### Results for crystals of space group P-43m: band gap and lattice parameter a

Here we have 18 crystals of space group P-43m. Their band gap and lattice parameter a were computed with WC, using GPAW 26.7.0.

| crystal | band gap (eV) | a (Å) |
|---|---|---|
| Ca4Cl5F3 | 5.2 | 6.269 |
| In4SbP3 | 0.0 | 6.028 |
| AlIn3As4 | 0.2 | 5.973 |
| Ga4SbAs3 | 0.0 | 5.800 |
| AlIn3P4 | 1.2 | 5.765 |
| Si3Sb4 | 0.0 | 5.751 |
| Ga4SbP3 | 0.4 | 5.639 |
| Ga4As3P | 0.6 | 5.636 |
| Mg3ZnS4 | 2.8 | 5.579 |
| Ga4AsP3 | 1.2 | 5.532 |
| TaCu3S4 | 1.9 | 5.455 |
| GaB3Sb4 | 0.0 | 5.449 |
| Si3As4 | 0.2 | 5.296 |
| In4PN3 | 0.0 | 5.204 |
| InB3P4 | 0.0 | 4.892 |
| Ga4PN3 | 0.0 | 4.793 |
| Al4PN3 | 0.0 | 4.662 |
| Si3C5 | 1.3 | 4.183 |

The lattice parameter a runs from 4.183 Å for Si3C5 up to 6.269 Å for Ca4Cl5F3. Knowing the lattice parameter a of a crystal here tells you little about its band gap.

For Ga4As3P the lattice parameter a is 5.636 Å, for Mg3ZnS4 it is 5.579 Å, which is nearly the same. The band gap, however, is 0.6 eV for Ga4As3P and 2.8 eV for Mg3ZnS4. In the series Al4PN3 4.662 Å, Ga4PN3 4.793 Å, In4PN3 5.204 Å, only one element changes, moving down its group, and the lattice parameter a rises at every step.